## Band gaps for crystals that contain lead

We calculated the band gaps of 9 crystals that contain lead at the WC level with GPAW. The values are listed in the table below. Prior to these calculations, the geometries were optimised with r2SCAN. We note that the mean atomic mass follows from the composition and was not computed.

```
crystal               mean atomic mass (u)  band gap (eV)
GeSn3Pb4 (Cm)                        157.2           0.00
Mg2Pb (antifluorite)                  85.3           0.00
GePbP2 (I-42d)                        85.4           0.00
BaTi2PbS6 (P4/mmm)                    63.3           0.00
ZrTi2Pb3O9 (Pmm2)                     63.5           2.04
TiSnPb2O6 (Pmm2)                      67.7           2.15
Ti2SnPb3O9 (Pm)                       65.3           2.18
ZrSnPb2O6 (Pmm2)                      72.0           2.60
HfSnPb2O6 (Pmm2)                      80.8           2.63
```

Replacing one element by the one below it in the same group raises the band gap at every step: TiSnPb2O6 2.15 eV, ZrSnPb2O6 2.60 eV, HfSnPb2O6 2.63 eV. For the crystals considered here, knowing the mean atomic mass gives little indication of the band gap. Of the crystals listed, 5 contain oxygen. Their band gap averages 2.32 eV, whereas the remaining crystals average 0.00 eV. Although the mean atomic mass is nearly identical for BaTi2PbS6 (63.3 u) and ZrTi2Pb3O9 (63.5 u), their band gaps differ markedly, at 0.00 eV and 2.04 eV.